For 9 crystals of space group C2 that contain oxygen, the mean nearest-neighbour distance, minimum direct gap and density were calculated with PBE using Quantum ESPRESSO. The results are collected in the following table.

| crystal | mean nearest-neighbour distance (Å) | minimum direct gap (eV) | density (g/cm³) |
|---|---|---|---|
| AlGa2P3O12 | 1.5911 | 4.8 | 3.069 |
| Li4SiCO6 | 1.6219 | 3.7 | 2.132 |
| Si3Ge2O10 | 1.6567 | 4.4 | 1.967 |
| YScSi2O7 | 1.7397 | 4.9 | 3.660 |
| TiGe2O6 | 1.7662 | 4.1 | 3.332 |
| Na4ZrCO6 | 1.8321 | 3.6 | 2.721 |
| HfTi2O6 | 1.8342 | 3.8 | 3.171 |
| Au2SbAsO8 | 1.8677 | 1.9 | 5.566 |
| YScTa2O8 | 1.9670 | 3.9 | 7.249 |

Of all crystals listed, YScTa2O8 shows the highest density (7.249 g/cm³). At the other end of the range stands Si3Ge2O10, with 1.967 g/cm³. Ordering the crystals by mean nearest-neighbour distance shows that the density mostly follows. Those with a larger mean nearest-neighbour distance usually have a higher density. The trend does not hold for all pairs. The mean nearest-neighbour distance of Si3Ge2O10 is larger than that of AlGa2P3O12 (1.6567 Å against 1.5911 Å), but its density is lower (1.967 g/cm³ against 3.069 g/cm³). Averaged over the 3 crystals that contain silicon, the density is 2.586 g/cm³. The average for the other crystals is 4.185 g/cm³.